Computed density and volume per atom of crystals of two elements

Calculations with PBE in VASP 6.6.1 supplied the density and volume per atom shown here for 12 crystals of two elements. Values of mean atomic mass follow from the formula alone.

```
crystal            density (g/cm³)  volume per atom (Å³)  mean atomic mass (u)
BaMo (Cmcm)                   5.89                  32.9                   117
Cd2Se3 (Pm-3m)                5.26                  29.2                    92
Ge2As3 (P6/mmm)               4.28                  28.7                    74
RbAg3 (I4/mmm)                6.76                  25.1                   102
Sc2Ta (P-3m1)                 6.87                  21.8                    90
Ge3S (Im-3m)                  5.37                  19.3                    62
Zn2Ga (I4/mmm)                6.60                  16.8                    67
Sc3C (Fm-3m)                  3.65                  16.7                    37
TaSb (WC type)               16.05                  15.7                   151
BP2 (P4_222)                  2.77                  14.6                    24
Li2Ru (CdI2 type)             4.40                  14.5                    38
BN (NiAs type)                3.79                   5.4                    12
```

- At 32.9 Å³, the volume per atom of BaMo is the largest listed. BN sits at the other end with 5.4 Å³.
- In general, a higher mean atomic mass goes with a larger volume per atom in this table.
- TaSb and Ge2As3 run against this tendency: TaSb has the higher mean atomic mass of the two (151 u against 74 u), yet its volume per atom is smaller (15.7 Å³ against 28.7 Å³).